### Calculated shear modulus, minimum direct gap and elastic constant C11 for a set of crystals that contain oxygen

The shear modulus, minimum direct gap and elastic constant C11 shown below for 15 crystals that contain oxygen were calculated with PBEsol, with every run done in VASP.

```
crystal	shear modulus (GPa)	minimum direct gap (eV)	C11 (GPa)
ZrSiO4 (F-43m)	20.33	5.0	125
Li8SnO6 (P6_3cm)	43.15	2.3	126
CuAgBi2O4 (P-6m2)	18.25	1.2	130
Cu7AgO4 (R-3m)	4.63	0.4	143
MgIn4CdO8 (F-43m)	51.06	1.5	189
ScInCu2O4 (P-3m1)	41.57	1.1	196
LuBO3 (R-3c)	66.10	5.4	295
KLuSn2O6 (P4/mmm)	88.18	2.2	304
InBO3 (R-3c)	71.92	3.3	320
LaSc2AlO6 (R3)	88.66	4.3	329
CaLaTiAlO6 (F-43m)	119.51	2.9	347
LaAlO3 (cubic perovskite)	140.69	3.5	364
SrZrAl2O6 (P4/mmm)	142.66	2.3	382
ZrTiO4 (R-3m)	99.13	1.8	387
NaNbO3 (cubic perovskite)	108.43	2.4	436
```

Crystals with a higher elastic constant C11 tend to have a higher shear modulus as well, though not without exceptions. Compare Cu7AgO4 and ZrSiO4. The elastic constant C11 of Cu7AgO4 (143 GPa) is higher than that of ZrSiO4 (125 GPa), but the shear modulus of Cu7AgO4 (4.63 GPa) is lower than that of ZrSiO4 (20.33 GPa). At the two ends of the elastic constant C11 range stand NaNbO3, at the top with 436 GPa, and ZrSiO4, at the bottom with 125 GPa. Among the crystals that contain copper, 3 in number, the mean elastic constant C11 is 156 GPa, against 300 GPa among the others.